The table lists the band gaps of 9 crystals of space group P3m1 that contain sulfur, calculated with HSE03 in VASP. All structures were first relaxed with PBEsol. No calculation is needed for the mean atomic mass, which follows from the formula.

```
crystal   mean atomic mass (u)  band gap (eV)
Hg4Se3S                    134          0.000
Hg2SeS                     128          0.000
ZnPbSeS                     96          1.160
Cd4Se3S                     90          1.481
Cd8Se3S5                    81          1.471
Zn4Se3S                     66          2.398
MgZnHgS3                    64          0.660
ZnCd2S3                     64          2.155
Zn8Se3S5                    58          2.446
```

Crystals with a higher mean atomic mass mostly have a smaller band gap. Counterexample: Cd4Se3S and MgZnHgS3. Mean atomic mass: 90 u and 64 u. Band gap: 1.481 eV and 0.660 eV. So Cd4Se3S has the higher mean atomic mass and yet the larger band gap.

For the 3 crystals that contain mercury, the band gap averages 0.220 eV. For the remaining crystals it averages 1.852 eV. Down the group, the band gap falls throughout: Zn4Se3S 2.398 eV, Cd4Se3S 1.481 eV, Hg4Se3S 0.000 eV.